**Results for point defects in crystals that contain selenium: defect formation energy, maximum shift of a host atom and gap between filled and empty levels**

Calculations with PBE+D3, run in CP2K, provide the defect formation energy, maximum shift of a host atom and gap between filled and empty levels of the 12 point defects in crystals that contain selenium below.

| crystal | crystal structure | defect | defect formation energy (eV) | max. shift of a host atom (Å) | gap between filled and empty levels (eV) |
|---|---|---|---|---|---|
| Al2SeS | P-6m2 | Se interstitial, cell of 33 atoms | -0.09 | 0.858 | 1.13 |
| SiSnSe2S2 | Pm | Se interstitial, cell of 25 atoms | 0.79 | 0.707 | 0.41 |
| GeSeS | P3m1 | S vacancy (site 2 of 2), cell of 23 atoms | 0.99 | 0.292 | 0.00 |
| Hg2TeSe | R3m | Se vacancy, cell of 27 atoms | 1.04 | 2.356 | 0.00 |
| InSb3Te3Se3 | P1 | Se-on-Sb antisite (site 3 of 3), cell of 30 atoms | 1.11 | 0.310 | 0.00 |
| SnSeS | P6_3mc | Se vacancy, +1.6% biaxial strain in the (0001) plane, cell of 23 atoms | 1.25 | 0.660 | 0.17 |
| Sn4SeS7 | Pm | S vacancy (site 7 of 7), cell of 23 atoms | 1.46 | 0.689 | 0.32 |
| Sn4Se3S5 | Pm | Se-on-Sn antisite (site 3 of 4), cell of 24 atoms | 1.63 | 0.057 | 0.68 |
| Zn3CdSe2S2 | P3m1 | Se vacancy (next to 3 Cd and 1 Zn), cell of 31 atoms | 1.68 | 0.561 | 1.48 |
| Cd2TeSe | P-4m2 | Se vacancy, cell of 31 atoms | 2.67 | 0.783 | 1.13 |
| Al4Se3S | P3m1 | Se vacancy (site 3 of 3), cell of 31 atoms | 3.37 | 0.237 | 0.71 |
| Bi4Se3 | R-3m | C interstitial, cell of 29 atoms | 4.12 | 0.963 | 0.00 |

In these crystals, the maximum shift of a host atom does not follow the defect formation energy in any clear way. A mean maximum shift of a host atom of 0.508 Å holds for the 8 crystals that contain sulfur, against 1.103 Å for the rest. At 2.356 Å, the maximum shift of a host atom of the Se vacancy in Hg2TeSe is the largest in the table. The smallest maximum shift of a host atom belongs to the Se-on-Sn antisite in Sn4Se3S5, with 0.057 Å. The defects are neutral, and their energies refer to atoms exchanged with the pure elements.